# Computed effective hole mass, effective electron mass and band gap for crystals that contain arsenic

We ran PBEsol in SIESTA on 7 crystals that contain arsenic. What came out is the effective hole mass, effective electron mass and band gap you see in the table. The geometries here were relaxed with PBE first. These calculations used them as they were. The mean atomic mass is just the formula, worked out. No calculation needed.

<table>
<tr><th>crystal</th><th>structure</th><th>hole mass (mₑ)</th><th>electron mass (mₑ)</th><th>mean atomic mass (u)</th><th>band gap (eV)</th></tr>
<tr><td>Al2AsP</td><td>P3m1</td><td>0.3</td><td>0.37</td><td>40.0</td><td>1.534</td></tr>
<tr><td>AlGa5As3P3</td><td>Pm</td><td>0.2</td><td>0.07</td><td>57.8</td><td>1.033</td></tr>
<tr><td>Al2Ga4As3P3</td><td>Cm</td><td>0.2</td><td>0.09</td><td>54.2</td><td>1.010</td></tr>
<tr><td>ZrAs2S6</td><td>P4_2/m</td><td>0.9</td><td>0.68</td><td>48.2</td><td>0.741</td></tr>
<tr><td>Ga2AsP</td><td>P3m1</td><td>0.1</td><td>0.16</td><td>61.3</td><td>0.711</td></tr>
<tr><td>Ga5As4P</td><td>R3m</td><td>0.1</td><td>0.03</td><td>67.9</td><td>0.426</td></tr>
<tr><td>Al2Ga3SbAs4</td><td>Imm2</td><td>0.1</td><td>0.04</td><td>68.5</td><td>0.402</td></tr>
</table>

Put the effective electron mass next to the mean atomic mass. Mostly, when one goes up, the other goes down. The trend isn't perfect. Compare ZrAs2S6 with Al2AsP. Effective electron mass: 0.68 mₑ and 0.37 mₑ. Mean atomic mass: 48.2 u and 40.0 u. So ZrAs2S6 has the larger effective electron mass, but its mean atomic mass is higher. The effective electron mass runs from 0.03 mₑ for Ga5As4P up to 0.68 mₑ for ZrAs2S6.